### Computed Young's modulus and elastic constant C12 of crystals of three elements

For 10 crystals of three elements, we calculated the Young's modulus and elastic constant C12 with MACE-MPA-0, using MACE 0.3.16. The results are given below.

```
crystal   structure  Young's modulus (GPa)  C12 (GPa)
AlInSe3         R3c                  57.09         56
LiPd2Sn     Heusler                  78.00         88
FePtIr6      P4/mmm                 460.32        256
Ga4InN5        R-3m                 260.32        131
Hf4VC5       I4/mmm                 446.03        154
GaInSe3    P6_3/mmc                  28.75         66
AlWN2          P3m1                 199.20        195
NbIr2Mo5      P-4m2                 218.78        164
Ta3V3N4        P4mm                 291.84        233
TiPbN2         R-3m                 184.33         94
```

Of the crystals in the table, FePtIr6 has the highest Young's modulus (460.32 GPa) and GaInSe3 the lowest Young's modulus (28.75 GPa). A higher elastic constant C12 is, in most cases, accompanied by a higher Young's modulus. Compared with Ga4InN5, AlWN2 has a higher elastic constant C12 (195 GPa against 131 GPa) but a lower Young's modulus (199.20 GPa against 260.32 GPa), contrary to the trend. Averaged over the 3 crystals that contain indium, the Young's modulus is 115.39 GPa, against 268.36 GPa for the other crystals.